The table lists work function and density of states near the Fermi level for 10 films that contain titanium, calculated at the PBE level with GPAW. The crystal structures were relaxed beforehand with PBEsol.

```
crystal          crystal structure                     film  work function (eV)  DOS within 0.2 eV of the Fermi level (states/eV per atom)
TiAl2(001)                    Cmcm                    3.8 Å                4.05                                                       1.29
Ti2AlMo(110)               Heusler                    6.7 Å                4.47                                                       1.11
TiTaC(11-20)                  P3m1                   10.7 Å                3.41                                                       0.81
Ti5Al2Ge8(010)                   –  11 Å, Al at the surface                4.42                                                       0.70
HfTiSiC(100)                Pmn2_1                    9.1 Å                3.34                                                       0.67
TiSiGe(110)                   C2/c                    7.6 Å                3.37                                                       0.62
TiSi(010)                     Cmmm                   22.7 Å                3.60                                                       0.61
TiPtSi2(100)                Pmn2_1                    4.0 Å                4.62                                                       0.60
ZrTiSi2(010)                Pmn2_1                   13.4 Å                2.63                                                       0.53
ZrTi2TaSi4(100)                  –  10 Å, Ta at the surface                4.07                                                       0.49
```

Knowing the work function of a crystal here says little about its density of states near the Fermi level. The densities of states near the Fermi level span 0.49 states/eV per atom (ZrTi2TaSi4(100)) to 1.29 states/eV per atom (TiAl2(001)).